### Table of change in volume per atom and distance to the site's neighbours for gallium-doped crystals

Each row of the table is one of 6 gallium-doped crystals, with its change in volume per atom and distance to the site's neighbours as obtained from HSEsol calculations in the unnamed plane-wave code.

| crystal | crystal structure | defect | change in volume (%) | mean distance to neighbours (Å) |
|---|---|---|---|---|
| ZnSnF6 | R-3 | Ga-doped, cell of 32 atoms | -3.7 | 1.888 |
| Ag2HgSiS4 | I-42m | Ga-doped, cell of 32 atoms | -0.5 | 2.463 |
| Hf5Si3 | P6_3/mcm | Ga-doped, cell of 32 atoms | 0.4 | 2.887 |
| MgGeN2 | Pna2_1 | Ga-doped, cell of 32 atoms | 0.8 | 1.919 |
| BN | wurtzite | Ga-doped, cell of 72 atoms | 2.3 | 1.781 |
| YB4 | P4/mbm | Ga-doped, cell of 40 atoms | 4.2 | 1.954 |

The largest change in volume per atom in the table belongs to Ga-doped YB4 (4.2 %), and the smallest to Ga-doped ZnSnF6 (-3.7 %). Knowing the distance to the site's neighbours of a crystal in this set says little about its change in volume per atom. For Ga-doped ZnSnF6 the distance to the site's neighbours is 1.888 Å, and for Ga-doped MgGeN2 it is 1.919 Å, which is almost the same. The change in volume per atom, on the other hand, is -3.7 % for Ga-doped ZnSnF6 and 0.8 % for Ga-doped MgGeN2.